# Computed elastic constant C13 and maximum zone-centre phonon frequency without LO shift of crystals of space group I4/mmm that contain nitrogen

In this experiment 16 crystals of space group I4/mmm that contain nitrogen were calculated with PET-OMAD-S in UPET, and their elastic constant C13 and maximum zone-centre phonon frequency without LO shift are set out below.

| crystal | C13 (GPa) | max. phonon at Γ, no LO shift (cm⁻¹) |
|---|---|---|
| Lu3InN4 | 60.79 | 492.91 |
| Sc2InN3 | 120.29 | 572.19 |
| ZrTa2Nb2N5 | 116.13 | 627.70 |
| Sc4InN5 | 111.95 | 630.08 |
| YSc2GaN4 | 123.92 | 522.47 |
| Ti3Nb2N5 | 130.28 | 617.82 |
| Y2Sc2InN5 | 104.34 | 643.03 |
| Ti2MoN3 | 115.73 | 586.72 |
| Sc4AlN5 | 102.61 | 768.79 |
| Sc3GaN4 | 122.30 | 575.56 |
| Sc2AlN3 | 121.22 | 726.75 |
| YSc2N3 | 80.43 | 601.79 |
| YAlIn2N4 | 121.82 | 592.51 |
| Ba2CaN2 | 41.31 | 434.03 |
| YSc2InN4 | 114.94 | 546.21 |
| HfTi2N3 | 96.69 | 599.38 |

Ti3Nb2N5 shows the highest elastic constant C13 in the table (130.28 GPa), Ba2CaN2 the lowest (41.31 GPa). No clear relation between the elastic constant C13 and the maximum zone-centre phonon frequency without LO shift appears in this table.